### Distance to the site's neighbours and change in volume per atom in point defects in crystals that contain indium

The distance to the site's neighbours and change in volume per atom of 8 point defects in crystals that contain indium were calculated with HSE12s in the unnamed plane-wave code and are tabulated below.

| crystal | crystal structure | defect | mean distance to neighbours (Å) | change in volume (%) |
|---|---|---|---|---|
| InNi | CsCl type | 25% Co | 2.718 | 3.116 |
| Hf4InN3 | P6_3/mmc | P-doped, cell of 48 atoms | 2.397 | 1.927 |
| InTe | rock salt | Bi-doped, cell of 32 atoms | 3.143 | 1.218 |
| Ti2InN | P6_3/mmc | Cd-doped, cell of 32 atoms | 3.013 | 0.262 |
| Al3InBAs5 | R3m | Ga-doped, cell of 40 atoms | 2.416 | -1.157 |
| InRh | CsCl type | 25% Ni | 2.751 | -1.223 |
| Ti3In | P6_3/mmc | Zn-doped, cell of 24 atoms | 2.880 | -1.304 |
| InCuSe2 | I-42d | Ru-doped, cell of 32 atoms | 2.426 | -1.944 |

Bi-doped InTe has the largest distance to the site's neighbours in the table, at 3.143 Å, and P-doped Hf4InN3 the smallest, at 2.397 Å. The distance to the site's neighbours of these crystals shows no clear dependence on their change in volume per atom.